# Minimum direct gaps across crystals that contain germanium

For 13 crystals that contain germanium we calculated the minimum direct gaps with HSE06@PBE in GPAW, and the results are gathered in the table below. The crystal structures used here had been relaxed beforehand with rev-vdW-DF2. The mean atomic mass in the table was not calculated but simply worked out from each formula.

```
crystal            minimum direct gap (eV)  mean atomic mass (u)
Lu2Ge2Te5 (P-3m1)                     1.25                 125.9
GeSnS4 (P-3m1)                        1.79                  53.3
Ge3SO6 (P2_1/m)                       4.43                  34.6
Mg2GePbO4 (Cm)                        2.62                  49.1
Ge3SnAsS2Cl (Pm)                      1.06                  63.9
Ge3SnS4 (Pm)                          1.84                  58.1
Ge8Te2Se3S3 (Pm)                      0.67                  73.1
MgGeSn2O4 (Cm)                        3.05                  49.8
ZnGeO2 (C2/m)                         2.55                  42.5
GeSnSe2 (Pma2)                        0.79                  87.3
Ge3Pb5O8 (Cm)                         1.79                  86.4
GeO (Cmc2_1)                          3.16                  44.3
GeH2 (P4_32_12)                       2.00                  24.9
```

- On the whole, the minimum direct gap runs against the mean atomic mass: where the mean atomic mass is higher, the minimum direct gap tends to be smaller.
- The tendency does not hold for Lu2Ge2Te5 and Ge8Te2Se3S3. Although the mean atomic mass of Lu2Ge2Te5 is higher (125.9 u against 73.1 u), its minimum direct gap is larger than that of Ge8Te2Se3S3 (1.25 eV against 0.67 eV).
- A further exception is found in MgGeSn2O4 and GeH2, where MgGeSn2O4 has the higher mean atomic mass of the two (49.8 u versus 24.9 u) while its minimum direct gap (3.05 eV) is larger than that of GeH2 (2.00 eV).
- For the 6 crystals that contain oxygen, the minimum direct gap averages 2.93 eV, whereas the other crystals come to 1.34 eV on average.